Computed work function, mean nearest-neighbour distance and surface energy for a set of films that contain silver

Using Quantum ESPRESSO with PBEsol, I calculated the work function, mean nearest-neighbour distance and surface energy of 9 films that contain silver, and these are the values.

\begin{tabular}{lrrrrr}
\hline
crystal & crystal structure & film & work function (eV) & mean nearest-neighbour distance (Å) & surface energy (J/m²) \\
\hline
Ag3O4(010) & P2\_1/c & 4.6 Å & 6.35 & 1.993 & 1.041 \\
AgPt(11-20) & R-3m & 8.3 Å & 4.80 & 2.692 & 1.879 \\
AgRu(11-20) & R-3m & 6.8 Å & 4.52 & 2.581 & 1.806 \\
AlNiCuAg(110) & P4mm & 4.1 Å & 4.47 & 2.459 & 1.503 \\
CuAgAuSn(11-20) & P3m1 & 6.3 Å & 4.41 & 2.566 & 0.844 \\
InAg(11-20) & P3m1 & 4.7 Å & 4.21 & 2.769 & 0.673 \\
In2Ag(101) & I4/mcm & 8.7 Å & 4.07 & 2.849 & 0.634 \\
LiCdAg2(110) & P4/mmm & 6.8 Å & 4.04 & 2.688 & 0.824 \\
LiAg(110) & CsCl type & 17.6 Å & 3.51 & 2.671 & 0.753 \\
\hline
\end{tabular}

The surface energy ranges from 0.634 J/m² for In2Ag(101) to 1.879 J/m² for AgPt(11-20). Crystals with a higher surface energy mostly have a larger work function as well.

This does not hold for AgRu(11-20) and Ag3O4(010). With 1.806 J/m² against 1.041 J/m², AgRu(11-20) has the higher surface energy, yet its work function is smaller: 4.52 eV against 6.35 eV. LiCdAg2(110) likewise does not follow the tendency when compared with InAg(11-20). Its surface energy is higher (0.824 J/m² versus 0.673 J/m²), but its work function is smaller (4.04 eV versus 4.21 eV).